For 6 sheets that contain bismuth, the ionisation energy, band gap and electron affinity below were computed with PBE0@PBE using GPAW. All structures had been relaxed with r2SCAN first.

| crystal | ionisation energy (eV) | band gap (eV) | electron affinity (eV) |
|---|---|---|---|
| Sn3BiSb5Te12 | 5.38 | 1.48 | 3.9 |
| Pb3BiSb5Te12 | 5.71 | 1.76 | 3.9 |
| Bi2Te3 | 5.92 | 2.09 | 3.8 |
| BaBi2Te4 | 6.40 | 2.23 | 4.2 |
| BiSbBr2O2 | 7.70 | 3.35 | 4.4 |
| BiBrO | 8.32 | 4.05 | 4.3 |

- Crystals with a higher ionisation energy mostly have a larger electron affinity as well.
- Bi2Te3 goes against this: its ionisation energy is higher than that of Sn3BiSb5Te12 (5.92 eV against 5.38 eV), yet its electron affinity is smaller (3.8 eV against 3.9 eV).
- At the extremes of electron affinity stand BiSbBr2O2 with 4.4 eV and Bi2Te3 with 3.8 eV.